## Defect formation energy, maximum shift of a host atom, maximum atomic spin moment and outward shift of the neighbours for a set of point defects in crystals that contain palladium

Below are calculated values of the defect formation energy, maximum shift of a host atom, maximum atomic spin moment and outward shift of the neighbours for 7 point defects in crystals that contain palladium. The method is PBEsol, and the program is Quantum ESPRESSO 7.5.

| crystal | crystal structure | defect | defect formation energy (eV) | max. shift of a host atom (Å) | max. spin moment of an atom (μB) | mean outward shift of neighbours (Å) |
|---|---|---|---|---|---|---|
| Mg2Pd3O8 | P6_3mc | Mg vacancy (6-fold site), cell of 25 atoms | 7.500 | 1.155 | 0.16 | 0.06 |
| Zr2NiPdSn2 | R3m | Pd-on-Zr antisite (10-fold site), cell of 24 atoms | 3.292 | 0.117 | 0.01 | -0.03 |
| K2PdCl4 | P4/mmm | Cl vacancy, +0.75% biaxial strain in the (001) plane, cell of 27 atoms | 2.507 | 0.222 | 0.51 | 0.11 |
| Fe2PdPt | I4/mmm | Pd vacancy, cell of 31 atoms | 2.254 | 0.053 | 2.99 | -0.04 |
| MnPd | P4/mmm | Mn vacancy, cell of 31 atoms | 1.308 | 0.021 | 3.75 | -0.02 |
| FeNi2Pd | P4/mmm | Ni-on-Pd antisite, cell of 32 atoms | 0.021 | 0.053 | 3.05 | -0.05 |
| CoNi3Pd4 | R-3m | Pd-on-Co antisite, cell of 32 atoms | -0.323 | 0.057 | 2.07 | 0.05 |

The defect formation energy ranges from -0.323 eV for the Pd-on-Co antisite in CoNi3Pd4 to 7.500 eV for the Mg vacancy in Mg2Pd3O8. The table shows an inverse link. A larger maximum atomic spin moment mostly comes with a lower defect formation energy. Compare the Mn vacancy in MnPd with the Pd-on-Co antisite in CoNi3Pd4. The maximum atomic spin moment is larger for the Mn vacancy in MnPd (3.75 μB) than for the Pd-on-Co antisite in CoNi3Pd4 (2.07 μB). Still, the defect formation energy of the Mn vacancy in MnPd is higher, at 1.308 eV against -0.323 eV. The defect formation energy averages 0.997 eV over the 3 crystals that contain nickel. Over the rest it averages 3.392 eV. The defect energies assume exchange of atoms with the pure elements. The defects are neutral.